We calculate the density of states near the Fermi level and work function of 8 films that contain phosphorus with PBE, using CP2K, and collect the results in the table below. We take the structures from an earlier relaxation with PBEsol.

```
crystal            crystal structure                     film  DOS within 0.2 eV of the Fermi level (states/eV per atom)  work function (eV)
Ta3Mo9P4N8(10-10)                  –    7 Å, P at the surface                                                      0.661                5.10
CrP(100)                           –    8 Å, P at the surface                                                      1.000                4.86
LaRu2P2(101)                  I4/mmm                    7.5 Å                                                      0.749                4.76
WP(11-20)                    WC type                   11.3 Å                                                      0.556                4.75
Nb6AsP5(010)                    Imm2                   15.1 Å                                                      0.414                4.65
Al5Sb2P3(110)                      –  10 Å, Sb at the surface                                                      0.091                4.39
Lu2BiP(11-20)                   R-3m                    8.0 Å                                                      0.289                3.91
MgNi2P(100)                     Pnma                    9.6 Å                                                      0.409                3.53
```

The table places CrP(100) at one end of the density of states near the Fermi level range, with 1.000 states/eV per atom, and Al5Sb2P3(110) at the other, with 0.091 states/eV per atom. Crystals with a higher density of states near the Fermi level mostly have a larger work function as well.

The tendency does not hold for MgNi2P(100) and Al5Sb2P3(110). With 0.409 states/eV per atom against 0.091 states/eV per atom, MgNi2P(100) has the higher density of states near the Fermi level, yet its work function (3.53 eV) is smaller than that of Al5Sb2P3(110) (4.39 eV). A nearly equal density of states near the Fermi level (0.414 states/eV per atom for Nb6AsP5(010), 0.409 states/eV per atom for MgNi2P(100)) does not bring a similar work function here, since the values are 4.65 eV and 3.53 eV.